### Density and volume per atom of crystals of space group Cmmm

The following table gives the density and volume per atom of 18 crystals of space group Cmmm. The values are results of MACE-MPA-0 calculations carried out in MACE. The column of mean atomic mass derives from the formula alone, not from the calculations.

\begin{tabular}{lrrr}
\hline
crystal & density (g/cm³) & volume per atom (Å³) & mean atomic mass (u) \\
\hline
RuGeSe4 & 5.87 & 23.06 & 81.6 \\
NbSbO4 & 5.50 & 14.02 & 46.4 \\
TiTa3 & 13.70 & 17.90 & 147.7 \\
SrPd4Pt & 10.19 & 19.24 & 118.1 \\
IrSO & 9.32 & 14.27 & 80.1 \\
NbRuO4 & 6.12 & 11.67 & 43.0 \\
Hf3TiB4 & 9.50 & 13.69 & 78.3 \\
ZrGeO4 & 5.47 & 11.53 & 38.0 \\
TaAsSe4 & 6.30 & 25.14 & 95.3 \\
HfTeO4 & 7.49 & 13.68 & 61.7 \\
TaAsS4 & 4.94 & 21.52 & 64.0 \\
TaSbSe4 & 6.25 & 27.38 & 103.1 \\
Ta2O5 & 7.38 & 14.20 & 63.1 \\
Ti4CN & 4.75 & 12.68 & 36.2 \\
TaAsTe4 & 6.98 & 30.39 & 127.7 \\
W2MoS9 & 3.87 & 26.90 & 62.7 \\
TaInO4 & 7.75 & 12.86 & 60.0 \\
MnPbO4 & 7.37 & 12.25 & 54.4 \\
\hline
\end{tabular}

- The volume per atom ranges from 11.53 Å³ for ZrGeO4 to 30.39 Å³ for TaAsTe4.
- The mean atomic mass and the volume per atom broadly go together: crystals whose mean atomic mass is higher mostly have a larger volume per atom.
- A departure from this is found for TiTa3 and W2MoS9. Although the mean atomic mass of TiTa3 is higher (147.7 u versus 62.7 u), its volume per atom is smaller (17.90 Å³ versus 26.90 Å³).
- Replacing one element by the next member down its group raises the volume per atom each time (TaAsS4 21.52 Å³, TaAsSe4 25.14 Å³, TaAsTe4 30.39 Å³).
- The mean atomic mass hardly separates Ta2O5 (63.1 u) from W2MoS9 (62.7 u), yet the volume per atom does, at 14.20 Å³ and 26.90 Å³.